### Calculated mean nearest-neighbour distance, surface energy, work function and density of states near the Fermi level for films that contain tantalum

For this part of the report we calculated the mean nearest-neighbour distance, surface energy, work function and density of states near the Fermi level of 12 films that contain tantalum using PBEsol in the unnamed code, and the results are collected in the table.

```
crystal        crystal structure    film  mean nearest-neighbour distance (Å)  surface energy (J/m²)  work function (eV)  DOS within 0.2 eV of the Fermi level (states/eV per atom)
Y4TaN5(110)                   I4   5.3 Å                               2.1765                    1.9                 2.5                                                      0.570
TaNbC(11-20)                P3m1   4.7 Å                               2.0921                    3.5                 3.6                                                      0.805
Ta2Mo2CN(100)              I-4m2   4.3 Å                               2.0965                    2.3                 4.1                                                      0.728
Ta2VC3(100)                 Immm   9.2 Å                               2.0889                    3.5                 4.2                                                      0.489
TaSiC2(11-20)               P3m1   4.8 Å                               1.9033                    2.3                 4.4                                                      0.226
Ta2BP(11-20)                R-3m   8.3 Å                               2.2691                    2.8                 4.5                                                      0.562
TaAlCo2(110)             Heusler   6.2 Å                               2.4685                    2.4                 4.6                                                      0.806
TiTaSi4(010)                Amm2   3.5 Å                               2.4714                    2.3                 4.7                                                      0.973
TaWMo2(110)              Heusler   6.7 Å                               2.6819                    3.3                 4.8                                                      1.048
TaPd8(100)                I4/mmm  12.4 Å                               2.6877                    2.1                 4.8                                                      0.937
TaCo3(111)            Cu3Au type   8.3 Å                               2.4736                    3.1                 5.0                                                      1.579
TaMoO4(100)                 Cmmm   3.5 Å                               1.9525                    1.2                 6.1                                                      0.718
```

The density of states near the Fermi level ranges from 0.226 states/eV per atom for TaSiC2(11-20) up to 1.579 states/eV per atom for TaCo3(111). Crystals with a larger mean nearest-neighbour distance mostly also have a higher density of states near the Fermi level. Ta2BP(11-20) and TaNbC(11-20) depart from this pattern. The mean nearest-neighbour distance is larger for Ta2BP(11-20) (2.2691 Å) than for TaNbC(11-20) (2.0921 Å), yet the density of states near the Fermi level of Ta2BP(11-20), at 0.562 states/eV per atom, is lower than the 0.805 states/eV per atom found for TaNbC(11-20). We split the table into the 4 crystals that contain carbon and the others. The mean density of states near the Fermi level is 0.562 states/eV per atom for the first group and 0.899 states/eV per atom for the second.